Calculations with PBE in GPAW gave the band gaps of 8 crystals that contain tellurium, which are listed in the table. Relaxed structures were taken from prior PBE+D3(BJ) calculations. The mean atomic mass was worked out from the formula and was not part of the computed results.

| crystal | structure | mean atomic mass (u) | band gap (eV) |
|---|---|---|---|
| Mo2TeSe3 | Pmc2_1 | 92.74 | 0.67 |
| W3MoTe2Se6 | P3m1 | 114.71 | 0.60 |
| CrSiTe3 | R-3 | 92.58 | 0.24 |
| BiSbTe2Se | R3m | 132.98 | 0.22 |
| Mo2TeS3 | P-6m2 | 69.28 | 0.00 |
| As4TeSe4O | Cm | 75.92 | 0.00 |
| HfW3Te2Se6 | P3m1 | 121.59 | 0.00 |
| ReSnTe2S2 | P-6m2 | 104.04 | 0.00 |

The table showed no evident trend linking the band gap to the mean atomic mass. Averaged over the 3 crystals that contain molybdenum, the band gap was 0.42 eV. For the remaining crystals the mean was 0.09 eV.

Some of the crystals listed here exist only on paper. The calculations did not establish whether each of them can be made.